Computed maximum lasting d-shell moment and Sommerfeld coefficient for a set of crystals that contain germanium

In the table, 9 crystals that contain germanium are listed together with their maximum lasting d-shell moment and Sommerfeld coefficient, obtained from PBEsol+DMFT calculations performed in w2dynamics. The geometries were taken from an earlier relaxation with r2SCAN. DMFT describes the paramagnet at 600 K.

| crystal | structure | max. lasting moment of a d shell (μB) | Sommerfeld coefficient γ (mJ/(K²·mol of atoms)) |
|---|---|---|---|
| Mo2SiGe | Cmmm | 0.178 | 2.3 |
| AlCoGe | P4/nmm | 0.116 | 1.7 |
| TiVGe | I4/mmm | 0.163 | 1.6 |
| TiCoSiGe | Pmn2_1 | 0.111 | 1.5 |
| TiTaGe | I4/mmm | 0.120 | 1.4 |
| TiGe2 | P6_222 | 0.116 | 1.2 |
| ZrTiSi3Ge | C2 | 0.107 | 0.9 |
| TiNbSi2Ge2 | F222 | 0.083 | 0.7 |
| MoSiGe | F222 | 0.054 | 0.5 |

The smallest maximum lasting d-shell moment was calculated for MoSiGe, 0.054 μB, whereas Mo2SiGe reaches the largest maximum lasting d-shell moment in the set, 0.178 μB. In general, the maximum lasting d-shell moment is larger where the Sommerfeld coefficient is larger. Compare AlCoGe and TiTaGe: the Sommerfeld coefficient is larger for AlCoGe (1.7 mJ/(K²·mol of atoms) against 1.4 mJ/(K²·mol of atoms)), whereas the maximum lasting d-shell moment of AlCoGe is smaller (0.116 μB against 0.120 μB). This does not follow the tendency.